For 11 crystals that contain platinum, PBE calculations in GPAW yield the density of states near the Fermi level and formation energy shown in the table.

| crystal | DOS within 0.2 eV of the Fermi level (states/eV per atom) | formation energy (eV/atom) |
|---|---|---|
| PtIr2RuSi4 (Pm) | 0.334 | -0.66 |
| InAuPtSn (F-43m) | 0.516 | -0.14 |
| PtW3 (Cu3Au type) | 0.768 | 0.00 |
| Al3CuPt (P3m1) | 0.205 | -0.58 |
| Pt2Ru (Immm) | 1.616 | 0.04 |
| Fe2Co3Pt3 (Pmmm) | 0.880 | -0.13 |
| CoPt3Si3Ge (Pm) | 0.304 | -0.57 |
| Ga3Pt5 (Cmmm) | 0.330 | -0.56 |
| In4Ni3Pt (R3) | 0.419 | -0.16 |
| NiPtRu2 (P3m1) | 1.346 | 0.03 |
| CoPtSi2 (P2_1/m) | 0.195 | -0.62 |

Pt2Ru tops the table in density of states near the Fermi level with 1.616 states/eV per atom. CoPtSi2 sits at the bottom with 0.195 states/eV per atom. In general, where the density of states near the Fermi level is higher, the formation energy is higher too. Compare PtIr2RuSi4 and Al3CuPt. The density of states near the Fermi level of PtIr2RuSi4 is higher, 0.334 states/eV per atom against 0.205 states/eV per atom, yet its formation energy of -0.66 eV/atom is lower than the -0.58 eV/atom of Al3CuPt. Splitting the table, the 3 crystals that contain ruthenium give a mean density of states near the Fermi level of 1.099 states/eV per atom, the remaining ones 0.452 states/eV per atom.